For 17 crystals that contain sulfur we have calculated the mean nearest-neighbour distance and density with vdW-DF-C09, using SIESTA 5.4.2, and the results are collected in the following table. Unlike the other columns, the mean atomic mass is not calculated but follows from the formula alone.

| crystal | structure | mean nearest-neighbour distance (Å) | mean atomic mass (u) | density (g/cm³) |
|---|---|---|---|---|
| SnS | rock salt | 2.8990 | 75.38 | 5.1 |
| Re2TeS3 | P3m1 | 2.4574 | 99.37 | 8.8 |
| ZrHfSO3 | Pmm2 | 2.1017 | 58.30 | 6.6 |
| PtSnSeS3 | P3m1 | 2.5285 | 81.49 | 6.4 |
| Nb3MoS8 | Pmm2 | 2.4490 | 52.60 | 4.7 |
| Hf3PtSe5S3 | P3m1 | 2.5726 | 101.80 | 7.4 |
| Sn2Se3S | Fmm2 | 2.6128 | 84.40 | 5.6 |
| AlPS4 | I222 | 2.1256 | 31.03 | 2.2 |
| Bi4SeS3Cl4 | Pm | 2.7948 | 96.07 | 6.2 |
| Mg5Te4S | I4/mmm | 2.7905 | 66.40 | 4.5 |
| Nb2TeSe2S | P3m1 | 2.6008 | 83.90 | 6.2 |
| VWTe2SeS | P3m1 | 2.5519 | 100.17 | 7.7 |
| Cd2SO | P4/mmm | 2.5151 | 68.22 | 6.8 |
| ZrHfS4 | P-4m2 | 2.5308 | 66.33 | 5.5 |
| GeSnS2 | Pmc2_1 | 2.5241 | 63.86 | 4.8 |
| Bi4SeS5 | Pm | 2.8147 | 107.52 | 6.8 |
| Ge2SeS | Pmm2 | 2.6313 | 64.07 | 4.9 |

Crystals with a higher density tend to have a higher mean atomic mass as well, though the rule is not without exceptions. One departure from the rule is found in ZrHfSO3, whose density of 6.6 g/cm³ is higher than the 5.1 g/cm³ of SnS, while its mean atomic mass of 58.30 u is lower than the 75.38 u of SnS.

Comparing SnS with ZrHfSO3, the lower density of SnS despite its heavier atoms follows entirely from its larger volume per atom, 24.4 Å³ against 14.6 Å³. Mean atomic mass divided by volume per atom gives the density, and here the denominator dominates. Cd2SO and Sn2Se3S also do not follow the tendency. With 6.8 g/cm³, the density of Cd2SO is higher than the 5.6 g/cm³ of Sn2Se3S, while the mean atomic mass of Cd2SO, 68.22 u, is lower than that of Sn2Se3S, 84.40 u. One might expect Sn2Se3S, with its heavier atoms, to be the denser crystal. It is the less dense one because its volume per atom is 25.1 Å³, against 16.6 Å³ for Cd2SO, and density is mean atomic mass divided by this volume. The highest density in the table belongs to Re2TeS3 (8.8 g/cm³), the lowest to AlPS4 (2.2 g/cm³).